## Crystals that contain germanium: calculated densities of states near the Fermi level

The table lists the densities of states near the Fermi level of 16 crystals that contain germanium, as calculated with LDA in PySCF. Prior to the calculations, each crystal structure had been relaxed with r2SCAN. The mean atomic masses are obtained from the formulas, not from the calculations.

| crystal | structure | DOS within 0.2 eV of the Fermi level (states/eV per atom) | mean atomic mass (u) |
|---|---|---|---|
| GeSnPbC | P3m1 | 0.551 | 102.64 |
| V3Ge | Pm-3n | 1.518 | 56.36 |
| SnGeSiC | P3m1 | 0.044 | 57.86 |
| Pt6SiGe2 | P-6 | 0.209 | 149.31 |
| NbGeSnC | P3m1 | 0.672 | 74.06 |
| Ge2Sn3 | Cm | 0.427 | 100.28 |
| SiGeSn | P3m1 | 0.033 | 73.14 |
| Fe2CoGe | F-43m | 0.636 | 60.81 |
| Ge5C | P3m1 | 0.076 | 62.53 |
| TaWSi2Ge2 | Cmmm | 0.230 | 94.37 |
| Ge5Sn | P3m1 | 0.048 | 80.31 |
| WMoSi2Ge2 | Cmmm | 0.168 | 80.20 |
| HfGeSnC | P3m1 | 0.492 | 95.46 |
| Ge5SnPb4 | I-4 | 0.110 | 131.07 |
| TiGeSnC | P3m1 | 0.735 | 62.80 |
| WMoSi3Ge | P4mm | 0.117 | 72.78 |

Of all crystals listed, V3Ge has the highest density of states near the Fermi level (1.518 states/eV per atom), while SiGeSn has the lowest (0.033 states/eV per atom). The density of states near the Fermi level and the mean atomic mass show no clear relation in this table. The 6 crystals that contain silicon have a mean density of states near the Fermi level of 0.134 states/eV per atom, while the others have a mean of 0.526 states/eV per atom.